The 7 point defects in crystals that contain barium in the table come with their maximum atomic spin moment and change in volume per atom. These are PBEsol results from VASP 6.6.1.

\begin{tabular}{lrrrr}
\hline
crystal & crystal structure & defect & max. spin moment of an atom (μB) & change in volume (\%) \\
\hline
Ba2TaFeO6 & P4/mmm & 16.7\% N & 2.62 & -2.8 \\
Ba2TaRuO6 & Fm-3m & Mo-doped, cell of 40 atoms & 0.70 & -0.6 \\
BaSnO3 & cubic perovskite & 25\% Au & 0.45 & -0.2 \\
BaPCl & Cc & 12.5\% S, −3\% biaxial strain in the (001) plane & 0.12 & -0.1 \\
Ba2CaOsO6 & Fm-3m & Rb-doped, cell of 40 atoms & 0.83 & 0.0 \\
BaRu2As2 & I4/mmm & 10\% Cr & 2.33 & 0.1 \\
Ba2SrTi3O9 & Amm2 & 5.56\% N & 0.47 & 1.0 \\
\hline
\end{tabular}

Knowing the maximum atomic spin moment tells little about the change in volume per atom here. The maximum atomic spin moment ranges from 0.12 μB for BaPCl with 12.5% S to 2.62 μB for Ba2TaFeO6 with 16.7% N.